# Calculated lattice parameter c, volume per atom and formation energy of crystals of space group P4/mmm that contain nitrogen

The lattice parameter c, volume per atom and formation energy of 12 crystals of space group P4/mmm that contain nitrogen were calculated with rSCAN by means of VASP. The values are reported in the table below. The mean atomic mass is included for comparison. It is obtained from the formula rather than from the calculations.

| crystal | c (Å) | volume per atom (Å³) | mean atomic mass (u) | formation energy (eV/atom) |
|---|---|---|---|---|
| TaPbNO2 | 4.1352 | 13.3 | 87 | -1.77 |
| YAlN2 | 4.5584 | 12.0 | 36 | -1.26 |
| Li2PbAsN | 4.6858 | 16.0 | 62 | -0.12 |
| YInN2 | 4.7856 | 13.7 | 58 | -0.95 |
| YGaN2 | 4.6190 | 12.6 | 47 | -0.84 |
| ScGaN2 | 4.4018 | 10.5 | 36 | -1.12 |
| YScN2 | 4.7059 | 13.1 | 40 | -2.04 |
| ScBN2 | 4.1991 | 9.3 | 21 | -0.03 |
| NbPbNO2 | 4.1270 | 13.3 | 69 | -1.65 |
| VPbNO2 | 3.9043 | 11.5 | 61 | -1.36 |
| PbSbNO2 | 4.0463 | 13.2 | 75 | -0.69 |
| ScAlN2 | 4.3182 | 10.0 | 25 | -1.67 |

The largest volume per atom in the table is found for Li2PbAsN (16.0 Å³), and the smallest volume per atom for ScBN2 (9.3 Å³). A tendency is seen for the volume per atom to increase with the mean atomic mass: crystals with a higher mean atomic mass mostly show a larger volume per atom.

An exception is provided by VPbNO2 and YScN2. The mean atomic mass is higher for VPbNO2, at 61 u compared with 40 u, yet the volume per atom of VPbNO2 is smaller, at 11.5 Å³ compared with 13.1 Å³. In the series YAlN2 12.0 Å³, YGaN2 12.6 Å³, YInN2 13.7 Å³, in which a single element is replaced by the next one down its group, the volume per atom rises at each step.

Whether each of these crystals can actually be made is not established by such calculations. Some are known only as computed structures.